The table lists the minimum direct gaps of 8 crystals that contain gallium, calculated with rVV10 in Quantum ESPRESSO 7.5. Before these calculations, the structures were relaxed with PBEsol, which is a different method. The calculations do not provide the mean atomic mass. It is obtained from the formula of each crystal.

| crystal | structure | minimum direct gap (eV) | mean atomic mass (u) |
|---|---|---|---|
| ScAl2GaN4 | P-42m | 3.37 | 28 |
| AlGa3O6 | Cm | 2.71 | 33 |
| ScGaN2 | R-3m | 2.83 | 36 |
| AlGaIn2S6 | P-6m2 | 0.36 | 52 |
| GaIn2P3 | I-4m2 | 0.74 | 65 |
| GaAs | zinc blende | 0.22 | 72 |
| AlGa2Sb3 | P3m1 | 0.19 | 89 |
| GaCd2AgTe4 | I-42m | 0.37 | 114 |

There is a tendency for the mean atomic mass to be lower where the minimum direct gap is larger. The tendency does not hold for GaCd2AgTe4 and GaAs. Although GaCd2AgTe4 has a larger minimum direct gap, 0.37 eV compared with 0.22 eV, its mean atomic mass of 114 u is higher than the 72 u of GaAs.